Here we have 17 point defects in crystals that contain ruthenium, and for each one the defect formation energy and maximum shift of a host atom were calculated with MACE-MPA-0, using MACE 0.3.16.

```
crystal      crystal structure                                                                 defect  defect formation energy (eV)  max. shift of a host atom (Å)
TaNbRu6                 P4/mmm                                    Nb-on-Ta antisite, cell of 32 atoms                         0.316                          0.005
Ir5Ru3                    Amm2                             Ru vacancy (site 2 of 3), cell of 31 atoms                         1.926                          0.022
Ru                         hcp                                           Ru vacancy, cell of 35 atoms                         2.855                          0.027
IrRu                    P4/mmm                                           Ir vacancy, cell of 31 atoms                         2.772                          0.030
Al6CoRh2Ru3               Cmmm                             Ru vacancy (site 2 of 2), cell of 35 atoms                         1.651                          0.043
PtRu2                     Immm                                    Ru-on-Pt antisite, cell of 27 atoms                         0.229                          0.045
CaRuPb2O6                  R-3                                    Ca-on-Pb antisite, cell of 30 atoms                        −3.699                          0.092
Al3CoRu2                  Cmmm                            Al vacancy (14-fold site), cell of 23 atoms                         3.818                          0.111
TaRu3               Cu3Au type                                           Ru vacancy, cell of 31 atoms                         2.149                          0.111
RuSb2                     Pnnm  Sb vacancy, −2.4% biaxial strain in the (001) plane, cell of 23 atoms                         3.059                          0.138
RuSi                 CsCl type                                       H interstitial, cell of 33 atoms                         1.357                          0.140
LaRu3C2                 P6/mmm                                    Ru-on-La antisite, cell of 36 atoms                         2.424                          0.153
Al3NiRu                   I4mm                                    Al-on-Ni antisite, cell of 25 atoms                         1.595                          0.169
Co3RuSi4                    R3                                           Ru vacancy, cell of 31 atoms                         1.714                          0.193
PtRuO4                    Cmmm                    O vacancy (next to 1 Pt and 2 Ru), cell of 23 atoms                         2.755                          0.234
RbLaRu2O6               P4/mmm                              O vacancy (site 3 of 3), cell of 29 atoms                         3.736                          0.338
RuB2                      Pmmn                                       O interstitial, cell of 25 atoms                         1.331                          0.355
```

Sorting by maximum shift of a host atom leaves the defect formation energies scattered, so for this set there is no clear link between them. If you run down the column, the O interstitial in RuB2 has the largest maximum shift of a host atom at 0.355 Å, and the Nb-on-Ta antisite in TaNbRu6 has the smallest at 0.005 Å. If you split the table, the 3 crystals that contain oxygen come to a mean maximum shift of a host atom of 0.221 Å, and the rest to 0.110 Å.

All the defects are neutral, with energies taken for atoms exchanged with the pure elements.